# Crystals of two elements compared by maximum zone-centre phonon frequency without LO shift and band gap

Using CP2K 2026.2 at the LDA level, we have calculated the maximum zone-centre phonon frequency without LO shift and band gap of 8 crystals of two elements, and the table below sets them side by side.

| crystal | structure | max. phonon at Γ, no LO shift (cm⁻¹) | band gap (eV) |
|---|---|---|---|
| SiSn | Pmma | 418 | 0.000 |
| ZrCr2 | cubic Laves | 362 | 0.000 |
| NiBi | NiAs type | 227 | 0.000 |
| SiGe2 | Imm2 | 411 | 0.481 |
| Si5Ge | P2/m | 513 | 0.491 |
| MoSe2 | R3m | 352 | 0.759 |
| Si3H | P-3m1 | 2165 | 0.798 |
| SiH | P-3m1 | 2176 | 1.885 |

Although the maximum zone-centre phonon frequency without LO shift of Si3H, 2165 cm⁻¹, is close to that of SiH, 2176 cm⁻¹, the band gap of the two is clearly different: 0.798 eV against 1.885 eV. The table suggests that the band gap generally follows the maximum zone-centre phonon frequency without LO shift: crystals whose maximum zone-centre phonon frequency without LO shift is higher mostly have a band gap that is larger too. Looking closely, SiSn and MoSe2 do not fit the pattern. The maximum zone-centre phonon frequency without LO shift is 418 cm⁻¹ for SiSn and 352 cm⁻¹ for MoSe2, while the band gap is 0.000 eV for SiSn and 0.759 eV for MoSe2, so the band gap of SiSn is smaller.